### Electron affinity, ionisation energy and band gap across a set of films that contain tin

What follows is a table of 7 films that contain tin together with their electron affinity, ionisation energy and band gap. The values are not measured but calculated, using RPBE as implemented in VASP. Before these calculations were made, the structures had been relaxed with a different method, PBE.

\begin{tabular}{lrrrrr}
\hline
crystal & crystal structure & film & electron affinity (eV) & ionisation energy (eV) & band gap (eV) \\
\hline
GeSn2C(11-20) & R3m & 7.9 Å & 3.903 & 4.11 & 0.21 \\
SnO2(100) & P4\_2/nmc & 10.8 Å & 6.138 & 6.51 & 0.38 \\
Ge3Sn(11-20) & R3m & 8.5 Å, H-capped & 3.719 & 4.45 & 0.73 \\
Si3GeSn2(100) & Imm2 & 6.2 Å, H-capped & 3.590 & 4.54 & 0.95 \\
Tl2SnCl6(111) & Fm-3m & 5.9 Å & 4.426 & 7.31 & 2.88 \\
SnF2(001) & P4\_12\_12 & 15.0 Å & 2.533 & 5.67 & 3.14 \\
Rb2SnF6(10-10) & P-3m1 & 10.7 Å & 1.818 & 7.28 & 5.46 \\
\hline
\end{tabular}

Comparing the band gap with the electron affinity, one finds that a larger band gap goes with a smaller electron affinity in most of the table. The tendency does not hold everywhere. Compared with Ge3Sn(11-20), Tl2SnCl6(111) has the larger band gap (2.88 eV against 0.73 eV) but an electron affinity that is larger, 4.426 eV against 3.719 eV.